We use VASP 6.6.1 with r2SCAN to calculate the Fermi velocity, mean nearest-neighbour distance and density of states near the Fermi level of 8 crystals of space group Cmmm that contain molybdenum. The table shows the results.

```
crystal	mean Fermi velocity (×10⁵ m/s)	mean nearest-neighbour distance (Å)	DOS within 0.2 eV of the Fermi level (states/eV per atom)
W3Mo	7.9	2.74	0.44
TaMo3	7.3	2.72	0.44
NbMo3	7.3	2.72	0.47
WMo	8.1	2.74	0.48
Mo2SiGe	5.6	2.53	0.78
TiMo3	4.6	2.71	0.84
VMo	5.2	2.61	0.88
TiMo	4.6	2.66	1.12
```

Most crystals follow one pattern here: the higher the Fermi velocity, the lower the density of states near the Fermi level. The trend breaks for WMo and TaMo3. Although the Fermi velocity of WMo is higher (8.1 ×10⁵ m/s, compared with 7.3 ×10⁵ m/s for TaMo3), the density of states near the Fermi level of WMo is higher (0.48 states/eV per atom, compared with 0.44 states/eV per atom).